## Calculated formation energy and mean nearest-neighbour distance for crystals that contain oxygen

We calculated the formation energy and mean nearest-neighbour distance of 10 crystals that contain oxygen with SevenNet-0+D3(BJ), using SevenNet. The results are summarized in the table.

| crystal | structure | formation energy (eV/atom) | mean nearest-neighbour distance (Å) |
|---|---|---|---|
| SrHf2PbO6 | P4/mmm | −3.07 | 2.23 |
| ZrHfTiGeO8 | I-4 | −3.01 | 1.88 |
| ScGaO3 | C2/m | −2.81 | 1.90 |
| ZrSnPb2O6 | Cm | −2.03 | 2.12 |
| Li8Ge2SO7 | Pm | −1.94 | 1.87 |
| TaCdSbO6 | F-43m | −1.83 | 2.05 |
| MgZn3O4 | Cm | −1.80 | 1.98 |
| GeSnO4 | P-42_1m | −1.75 | 1.94 |
| Zn2SnO4 | I-42d | −1.49 | 1.98 |
| Zn3CdO4 | Cm | −1.35 | 2.01 |

Across these entries, the mean nearest-neighbour distance and the formation energy vary without an evident pattern between them. The 3 crystals that contain zinc have a mean formation energy of −1.55 eV/atom, while the others have a mean of −2.35 eV/atom.

The mean nearest-neighbour distance of ZrHfTiGeO8, 1.88 Å, is close to the 1.87 Å of Li8Ge2SO7. Their values of the formation energy are well apart, −3.01 eV/atom and −1.94 eV/atom. The highest formation energy in the table belongs to Zn3CdO4, at −1.35 eV/atom, and the lowest to SrHf2PbO6, at −3.07 eV/atom.